## Summary of band gaps in crystals of two elements

The table lists the band gaps of 11 crystals of two elements, calculated with HSE06@PBE in GPAW. Geometries were relaxed with PBEsol before the runs reported here. Unlike the other columns, the mean atomic mass follows directly from the formula.

```
crystal     structure  mean atomic mass (u)  band gap (eV)
Rb2Se    antifluorite                  83.3           2.71
SiO2             Ima2                  20.0           7.44
GaSb      zinc blende                  95.7           0.77
HgCl2            Cmce                  90.5           4.01
AlN           WC type                  20.5           1.27
SiO2             C2/m                  20.0           7.26
In2S3            P6_1                  65.2           2.65
ZnTe           P6_222                  96.5           1.28
LiF         rock salt                  13.0          11.44
Na2S     antifluorite                  26.0           3.50
Bi2O3         P-42_1c                  93.2           2.47
```

Broadly, a larger band gap goes with a lower mean atomic mass in this set. Compare HgCl2 and AlN: HgCl2 has the larger band gap, 4.01 eV against 1.27 eV, yet its mean atomic mass of 90.5 u is higher than the 20.5 u found for AlN.